**Calculated mean nearest-neighbour distance, formation energy and density of crystals that contain hafnium**

Using UPET, PET-OMAD-S calculations were carried out for 14 crystals that contain hafnium. The table holds their calculated mean nearest-neighbour distance, formation energy and density. No calculation was needed for the mean atomic mass, which followed from the formula.

```
crystal      structure  mean nearest-neighbour distance (Å)  formation energy (eV/atom)  mean atomic mass (u)  density (g/cm³)
Zr3HfC4          P-43m                                 2.17                      -0.220                 62.53              6.5
HfTa3Si4          Pmmm                                 2.59                      -0.346                104.21             10.9
MgHfSb2           R-3m                                 2.91                      -0.373                111.58              7.5
HfTiN2            R-3m                                 2.17                      -1.927                 63.59             10.2
HfV2B6            R-3m                                 1.94                      -0.821                 38.36              7.6
HfTiN2          P4/mmm                                 2.18                      -1.923                 63.59             10.1
HfMoN2          P4/mmm                                 2.20                      -1.107                 75.61             11.8
HfTi2B6           R-3m                                 1.97                      -1.080                 37.68              7.0
HfSi2N4             Pm                                 1.78                      -1.217                 41.53              5.6
Zr3Hf2NbN6        P3m1                                 2.23                      -1.828                 67.30              9.8
Hf2Ge           I4/mcm                                 2.75                      -0.720                143.20             12.6
ZrHf2TaSi4        Pmmm                                 2.66                      -0.483                 92.69              9.1
HfSiGe3SnN8         Pm                                 1.85                      -0.437                 46.80              5.8
Zr2Hf3N5          C2/m                                 2.24                      -1.962                 78.80             11.3
```

The mean nearest-neighbour distance was largest for MgHfSb2, with 2.91 Å, and smallest for HfSi2N4, with 1.78 Å. Where the mean nearest-neighbour distance was larger, the mean atomic mass was usually higher too. HfTi2B6 and HfSi2N4 went against this tendency. HfTi2B6 had the larger mean nearest-neighbour distance (1.97 Å against 1.78 Å), yet its mean atomic mass (37.68 u) was lower than that of HfSi2N4 (41.53 u).